### A comparison of minimum direct gaps across crystals that contain germanium

Calculations with LDA in PySCF provide the minimum direct gaps of the 15 crystals that contain germanium shown in the table below. Relaxation of the crystal structures was carried out in advance with rev-vdW-DF2. It should be kept in mind that the mean atomic mass is determined by the formula, not by the calculations.

| crystal | minimum direct gap (eV) | mean atomic mass (u) |
|---|---|---|
| GeS (wurtzite) | 1.27 | 52 |
| Ge4TeSeS2 (Pm) | 0.63 | 70 |
| GeSnS2 (Pmc2_1) | 1.13 | 64 |
| GeBi2Te2Se2 (R3m) | 0.41 | 129 |
| Ge3SnSe3S (R3m) | 0.34 | 76 |
| GeBiSbSe4 (R3m) | 0.43 | 103 |
| Ge2SeS (Pmc2_1) | 1.01 | 64 |
| GeSe (wurtzite) | 1.13 | 76 |
| CaGeCl4 (P4/nmm) | 3.09 | 42 |
| Ge8Se7S (Cm) | 0.84 | 73 |
| GeBiSb3Te7 (P3m1) | 0.16 | 128 |
| GeSnSe2 (Cmc2_1) | 0.32 | 87 |
| GeSb2Te3S (R3m) | 0.33 | 104 |
| Ge2SbAsSe5 (P3m1) | 0.15 | 82 |
| GeBi2Se4 (R3m) | 0.38 | 115 |

A higher mean atomic mass is, for the most part, accompanied by a smaller minimum direct gap. GeBi2Te2Se2 departs from this tendency. Its mean atomic mass is higher than that of Ge2SbAsSe5 (129 u against 82 u), yet its minimum direct gap is larger (0.41 eV against 0.15 eV). The comparison of GeBiSbSe4 with Ge3SnSe3S likewise departs from the trend. Here GeBiSbSe4 exhibits the higher mean atomic mass (103 u versus 76 u), yet its minimum direct gap of 0.43 eV is larger than the 0.34 eV found for Ge3SnSe3S. CaGeCl4 stands at the upper end of the range, with a minimum direct gap of 3.09 eV, and Ge2SbAsSe5 at the lower end, with 0.15 eV. The 4 crystals that contain antimony have a mean minimum direct gap of 0.27 eV, compared with 0.96 eV for the remainder.